We calculate densities for 10 crystals of space group P6/mmm with PBE, running VASP, and list the results below. We take the mean atomic mass from the formula, not from the calculations.

\begin{tabular}{lrr}
\hline
crystal & density (g/cm³) & mean atomic mass (u) \\
\hline
ZnIr2 & 16.59 & 150 \\
Be2Ir & 11.54 & 70 \\
Ta2AlF3 & 8.99 & 74 \\
Ru4B & 7.84 & 83 \\
Ta2As5 & 7.71 & 105 \\
Be2Pd & 6.58 & 41 \\
Be3Pd2S & 5.77 & 45 \\
Rb2N3Cl & 3.64 & 41 \\
Sc4PbF2 & 3.18 & 61 \\
NaMn & 2.15 & 39 \\
\hline
\end{tabular}

We see a general tendency for a higher mean atomic mass to go with a higher density. Compare Ta2As5 with Be2Ir: the mean atomic mass of Ta2As5 is higher (105 u against 70 u), and still its density is lower, at 7.71 g/cm³ against 11.54 g/cm³. Ta2As5 is the less dense of the two although its atoms are heavier. They take up more room, 22.6 Å³ per atom against 10.1 Å³ for Be2Ir, and since density is the mean atomic mass over the volume per atom, that accounts for it. For the density, ZnIr2 leads the table with 16.59 g/cm³, and NaMn comes last with 2.15 g/cm³. Calculated with PBE, volumes are usually slightly too large and densities slightly too low.